## Maximum zone-centre phonon frequency without LO shift and minimum optical phonon frequency computed for crystals that contain selenium

What follows is a table of maximum zone-centre phonon frequency without LO shift and minimum optical phonon frequency for 17 crystals that contain selenium, computed with SevenNet-0 in SevenNet 0.13.0. The mean atomic mass is not a result of the calculations. It follows directly from the formula.

```
crystal             structure  max. phonon at Γ, no LO shift (cm⁻¹)  mean atomic mass (u)  min. optical phonon at Γ (cm⁻¹)
Zn3Be3Se2S4                Cm                                 528.5                  42.4                             86.8
Mg5SeS4                I4/mmm                                 296.0                  32.9                             73.7
Zn3SeS2                  P3m1                                 289.6                  56.5                             59.9
HfGeSe4                I4_1/a                                 206.7                  94.5                             56.9
Cd2SeSO8                 Amm2                                1093.9                  38.7                             52.4
Mg4TeSe3                   Cm                                 267.3                  57.7                             49.7
ZnCdSe2                  P3m1                                 188.7                  83.9                             44.3
Pb3Se2S                 P-3m1                                 191.3                 135.3                             32.8
ScInSe3              P6_3/mmc                                 254.8                  79.3                             31.1
MgMn5Se3S3               P3m1                                 305.1                  52.7                             29.1
Ag2Au2SeO                Amm2                                 486.9                 117.4                             28.1
Zn5PbSe6                 P3m1                                 203.8                  84.0                             16.4
GeSn2Te2Se             P2_1/m                                 165.7                 107.4                            -44.7
Ge3Te2Se               I4/mmm                                 120.1                  92.0                           -114.4
NaLiNb2Se6                R32                                 252.1                  69.0                           -129.6
CsNbSe3      cubic perovskite                                 115.0                  92.5                           -143.8
Ge6SeS5                  C2/m                                 176.2                  56.3                           -184.5
```

The minimum optical phonon frequency and the maximum zone-centre phonon frequency without LO shift mostly move together in this table, with a higher minimum optical phonon frequency usually meaning a higher maximum zone-centre phonon frequency without LO shift. The tendency does not hold for HfGeSe4 and Ag2Au2SeO. Although HfGeSe4 has a higher minimum optical phonon frequency (56.9 cm⁻¹ against 28.1 cm⁻¹), its maximum zone-centre phonon frequency without LO shift (206.7 cm⁻¹) is lower than that of Ag2Au2SeO (486.9 cm⁻¹). Cd2SeSO8 has the highest maximum zone-centre phonon frequency without LO shift in the table, at 1093.9 cm⁻¹. The lowest maximum zone-centre phonon frequency without LO shift belongs to CsNbSe3, at 115.0 cm⁻¹. In the phonon table, a negative frequency is how an imaginary frequency is listed. An imaginary frequency means that the structure is not stable in this form.